**Band gaps for a set of crystals that contain lead**

Listed here are 9 crystals that contain lead together with their band gaps. The calculations used HSE06 as implemented in VASP. The calculations start from structures already relaxed with LDA. The mean atomic mass follows directly from each formula and is not a result of the calculations.

| crystal | structure | band gap (eV) | mean atomic mass (u) |
|---|---|---|---|
| HgPbSeS | P3m1 | 1.1 | 129.71 |
| Ba2HfPbO6 | P4/mmm | 1.7 | 75.63 |
| SiPbO4 | Pmn2_1 | 1.8 | 49.88 |
| SnPbBi2O6 | R3 | 3.2 | 83.99 |
| HfTiPb2O6 | I4/m | 3.4 | 73.68 |
| SiGePb2O8 | Pm | 1.6 | 53.59 |
| TiMnPb2O6 | P4/mmm | 0.0 | 61.32 |
| GePbO4 | Pmn2_1 | 1.3 | 57.30 |
| Cd2Hg3PbSe3S3 | P31m | 1.2 | 113.91 |

In this table, band gap and mean atomic mass show no clear relation. At the top of the range in band gap stands HfTiPb2O6 with 3.4 eV. At the bottom stands TiMnPb2O6 with 0.0 eV. These results say nothing about whether every crystal here can be made. Some are known only on paper.